The surface energy and mean nearest-neighbour distance given here for 7 films with (110) faces were obtained by calculation, with PET-OMat-S as the method and UPET as the code.

```
crystal	crystal structure	film	surface energy (J/m²)	mean nearest-neighbour distance (Å)
NiCuSe2S2(110)	P2/m	5.8 Å	0.146	2.28
K3GaP2(110)	C2/c	21.8 Å	0.190	2.72
Eu2TeS(110)	P4/mmm	6.2 Å	0.263	2.97
Pb2SeS(110)	P2/m	7.4 Å	0.327	2.77
Al3In(110)	Pmmm	7.2 Å	0.517	2.92
NiPdSi2(110)	P4mm	6.8 Å	0.760	2.37
Ti2AlMo(110)	Heusler	8.9 Å	1.989	2.67
```

Sorting the table by mean nearest-neighbour distance does not bring the surface energy into any recognisable order. For the 3 entries that contain sulfur, the surface energy averages 0.245 J/m², compared with 0.864 J/m² for all other entries. Of the crystals in the table, Ti2AlMo(110) has the highest surface energy, at 1.989 J/m², and NiCuSe2S2(110) the lowest surface energy, at 0.146 J/m².